### Calculated distance to the site's neighbours, change in volume per atom and density of states near the Fermi level for point defects in crystals that contain hafnium

Collected here are 14 point defects in crystals that contain hafnium together with their distance to the site's neighbours, change in volume per atom and density of states near the Fermi level, as calculated in the unnamed plane-wave code with PBEsol.

| crystal | crystal structure | defect | mean distance to neighbours (Å) | change in volume (%) | DOS within 0.4 eV of the Fermi level (states/eV per atom) |
|---|---|---|---|---|---|
| Hf5Si3 | P6_3/mcm | 10% Zr | 3.17 | 0.437 | 0.483 |
| ZrHf3 | Pmm2 | 25% Nb | 3.10 | −1.327 | 1.018 |
| HfVMo2 | P2/m | 25% Ta | 2.95 | 1.755 | 1.004 |
| Hf5Ge3 | P6_3/mcm | 10% Ti | 2.74 | −1.836 | 0.512 |
| Hf3Ge2 | P4/mbm | Mo-doped, cell of 30 atoms | 2.71 | −1.270 | 0.575 |
| Zr3HfN4 | Imm2 | 12.5% Cl | 2.46 | 5.674 | 0.332 |
| HfC | rock salt | F-doped, cell of 32 atoms | 2.43 | 0.641 | 0.197 |
| HfCoNiSi2 | C2/m | Ge-doped, cell of 30 atoms | 2.30 | 0.647 | 0.631 |
| Zr3HfCN3 | Pmmm | Mo-doped, cell of 32 atoms | 2.30 | −0.901 | 0.275 |
| Hf2Ti3C2N3 | R3m | Ta-doped, cell of 40 atoms | 2.20 | −0.533 | 0.314 |
| Hf2Ti2NbN5 | R3m | W-doped, cell of 40 atoms | 2.19 | −0.300 | 0.381 |
| Hf3VN4 | Cmmm | C-doped, cell of 32 atoms | 2.19 | 0.554 | 0.366 |
| HfWN2 | P-6m2 | Mo-doped, cell of 36 atoms | 2.16 | −0.067 | 0.195 |
| HfWO5 | Pm | 5% N | 2.06 | 1.130 | 0.133 |

The density of states near the Fermi level ranges from 0.133 states/eV per atom for HfWO5 with 5% N up to 1.018 states/eV per atom for ZrHf3 with 25% Nb. On the whole, the density of states near the Fermi level is higher where the distance to the site's neighbours is larger, although the rule is not strict. F-doped HfC and W-doped Hf2Ti2NbN5 provide a counterexample. The distance to the site's neighbours of F-doped HfC is larger (2.43 Å against 2.19 Å), but the density of states near the Fermi level of F-doped HfC is lower (0.197 states/eV per atom against 0.381 states/eV per atom). Among the crystals, 6 contain nitrogen. Their density of states near the Fermi level averages 0.310 states/eV per atom, while that of the others averages 0.569 states/eV per atom.